## Computed density of states near the Fermi level and surface energy for a set of films with (110) faces

Here the density of states near the Fermi level and surface energy of 14 films with (110) faces are shown. Each value was calculated in SIESTA 5.4.2, with PBEsol as the method.

| crystal | crystal structure | film | DOS within 0.2 eV of the Fermi level (states/eV per atom) | surface energy (J/m²) |
|---|---|---|---|---|
| LiMgSb(110) | half-Heusler | 20.1 Å | 0.1 | 0.47 |
| Cu(110) | fcc | 6.3 Å | 0.3 | 2.36 |
| NbC(110) | zinc blende | 6.8 Å | 0.3 | 2.24 |
| TaC(110) | rock salt | 9.4 Å | 0.4 | 3.67 |
| ZrTaCN(110) | P4/mmm | 4.5 Å | 0.4 | 1.95 |
| InRh(110) | CsCl type | 11.3 Å | 0.4 | 1.33 |
| NbSb2(110) | C2/m | 13.4 Å | 0.4 | 1.32 |
| LiPd2Bi(110) | P4/mmm | 7.2 Å | 0.6 | 0.83 |
| NiS2(110) | Pa-3 | 5.9 Å | 0.7 | 0.93 |
| WMo3(110) | P4/mmm | 8.9 Å | 0.8 | 3.36 |
| LaAg2(110) | Imma | 8.0 Å | 0.9 | 1.29 |
| FeNi2Pt(110) | Pmmm | 8.4 Å | 1.1 | 2.39 |
| Zr2Cu(110) | C2/m | 12.0 Å | 1.1 | 2.05 |
| Ti(110) | fcc | 8.6 Å | 1.5 | 2.21 |

No clear relation between density of states near the Fermi level and surface energy can be seen in this table.